## Calculated ionisation energy, band gap and electron affinity for films with (110) faces that contain arsenic

The table lists 9 films with (110) faces that contain arsenic. For each, it gives the ionisation energy, band gap and electron affinity. All values were calculated with PBEsol in VASP 6.6.1. These calculations used fixed structures. They had been relaxed earlier with PBE.

| crystal | crystal structure | film | ionisation energy (eV) | band gap (eV) | electron affinity (eV) |
|---|---|---|---|---|---|
| Mg2As2O7(110) | C2/m | 15.5 Å | 7.612 | 3.180 | 4.4 |
| BAs(110) | zinc blende | 15.3 Å | 5.115 | 0.230 | 4.9 |
| In2SbAs(110) | – | 9 Å, As at the surface | 4.782 | 0.558 | 4.2 |
| InAs(110) | zinc blende | 4.4 Å | 5.137 | 1.465 | 3.7 |
| TlAs(110) | – | 9 Å, As at the surface | 4.714 | 0.260 | 4.5 |
| GaAs(110) | zinc blende | 18.3 Å | 4.905 | 0.576 | 4.3 |
| AlAs(110) | zinc blende | 4.1 Å | 5.673 | 1.906 | 3.8 |
| Cd2As2O7(110) | C2/m | 16.7 Å | 7.293 | 1.625 | 5.7 |
| Na2LiGaAs2(110) | Cmce | 13.9 Å | 4.156 | 0.677 | 3.5 |

The top value of the ionisation energy belongs to Mg2As2O7(110): 7.612 eV. The bottom value belongs to Na2LiGaAs2(110): 4.156 eV. The band gap and the ionisation energy tend to rise together. A larger band gap usually comes with a higher ionisation energy. Some crystals may not follow. Not every pair fits. Na2LiGaAs2(110) has the larger band gap, 0.677 eV compared with 0.230 eV for BAs(110). Its ionisation energy, 4.156 eV, is lower than the 5.115 eV of BAs(110).